## Calculated lattice parameter c and volume per atom of crystals of space group Fmm2 that contain carbon

The values in the table below are the lattice parameter c and volume per atom of 7 crystals of space group Fmm2 that contain carbon, calculated with MACE-MPA-0 using MACE.

```
crystal     c (Å)  volume per atom (Å³)
Si2Ge3Sn2C  11.40                  21.4
Ta4C3N      10.53                  11.5
Si2GeSn2C3  10.41                  15.7
TaNb7C8     10.60                  11.8
Ta2V2CN3    10.00                  10.1
Ta2W2C3N    10.23                  10.7
Si3CO8      11.99                  15.7
```

The volume per atom follows the lattice parameter c fairly well, in the sense that crystals whose lattice parameter c is larger mostly have a larger volume per atom too. Not every pair fits, though. TaNb7C8 has a lattice parameter c of 10.60 Å and Si2GeSn2C3 one of 10.41 Å, so TaNb7C8 is the one with the larger lattice parameter c, and still its volume per atom of 11.8 Å³ is smaller than the 15.7 Å³ of Si2GeSn2C3.